The table below gives the elastic constant C33 and volume per atom of 7 crystals that contain indium, calculated with PET-OMat-S in UPET 0.3.1.

| crystal | structure | C33 (GPa) | volume per atom (Å³) |
|---|---|---|---|
| GaIn5Sb6 | P3m1 | 79.46 | 35.51 |
| GaIn2SbP2 | P3m1 | 106.93 | 27.59 |
| InCo3PbS2 | R-3m | 168.51 | 16.46 |
| Li4In2CoPd | R3m | 112.39 | 15.59 |
| InCoNi | P3m1 | 241.60 | 13.88 |
| GdInPb | P6_3/mmc | 70.43 | 28.46 |
| InAu2BiSb2 | R3m | 57.74 | 27.25 |

The volume per atom runs from 13.88 Å³ for InCoNi up to 35.51 Å³ for GaIn5Sb6. Here elastic constant C33 and volume per atom tend to go in opposite directions: where the elastic constant C33 is higher, the volume per atom is mostly smaller. A counterexample is GaIn5Sb6, which has a higher elastic constant C33 than InAu2BiSb2 (79.46 GPa against 57.74 GPa) and still a volume per atom that is larger (35.51 Å³ against 27.25 Å³). The mean volume per atom is 15.31 Å³ for the 3 crystals that contain cobalt and 29.70 Å³ for all the others.